SevenNet 0.13.0 calculations at the SevenNet-0 level supplied the density and maximum zone-centre phonon frequency without LO shift of the 12 crystals of three elements collected here.

\begin{tabular}{lrrr}
\hline
crystal & structure & density (g/cm³) & max. phonon at Γ, no LO shift (cm⁻¹) \\
\hline
MgZnS2 & P-4m2 & 2.95 & 313 \\
ScHF & half-Heusler & 3.14 & 542 \\
Sc4N3F3 & C2 & 3.56 & 641 \\
YTaO4 & Pmn2\_1 & 4.10 & 940 \\
Sr2Br2O & Cmmm & 4.23 & 363 \\
CaZn5O6 & R3 & 4.88 & 546 \\
ZrHfSi4 & P2/c & 6.47 & 299 \\
RbLuO2 & R-3m & 6.58 & 538 \\
Pb2SeS & P3m1 & 7.52 & 170 \\
Lu3ScS4 & Pm-3m & 7.57 & 287 \\
In4Ni5Cu3 & P3m1 & 9.16 & 188 \\
CuAg2Sn & Pm & 9.27 & 162 \\
\hline
\end{tabular}

As a rule, though not without exceptions, the maximum zone-centre phonon frequency without LO shift is lower where the density is higher. CaZn5O6 and MgZnS2 do not fit the pattern. The density of CaZn5O6, 4.88 g/cm³, is higher than that of MgZnS2, 2.95 g/cm³, but its maximum zone-centre phonon frequency without LO shift is higher: 546 cm⁻¹ versus 313 cm⁻¹.